### Calculated volume per atom and formation energy for crystals that contain silicon

We calculated the volume per atom and formation energy of 11 crystals that contain silicon with LDA. The calculations were run in GPAW, and the results are collected in the table below. Whether all of these crystals can be prepared is not something these calculations can answer. Some are known only from calculations.

```
crystal        structure  volume per atom (Å³)  formation energy (eV/atom)
SiGeSn2              R3m                26.993                      0.1664
PdPtSi      half-Heusler                14.882                     −0.7106
Si14SnC            P-42m                18.893                      0.1036
Ru2SiAs          Heusler                13.033                     −0.2573
NiSi                Pnma                11.565                     −0.6032
MgCo2Si          Heusler                10.905                     −0.4091
SiGe2Sn             Pmm2                24.196                      0.0760
SiSe2O6           P2_1/c                12.360                     −1.6667
SiGe2SnO8           Cmm2                 9.448                     −2.2355
Si2Ge3Pb2C          Cmm2                21.900                      0.4397
Mg2SiSnN4            I-4                11.869                     −1.0144
```

As a rule, crystals with a higher formation energy also have a larger volume per atom, though the tendency is not strict. MgCo2Si and SiSe2O6 show an exception. The formation energy is higher for MgCo2Si (−0.4091 eV/atom, against −1.6667 eV/atom for SiSe2O6), yet the volume per atom of MgCo2Si is smaller: 10.905 Å³ against 12.360 Å³. Of the crystals listed, SiGeSn2 has the largest volume per atom, at 26.993 Å³, and SiGe2SnO8 has the smallest volume per atom, at 9.448 Å³.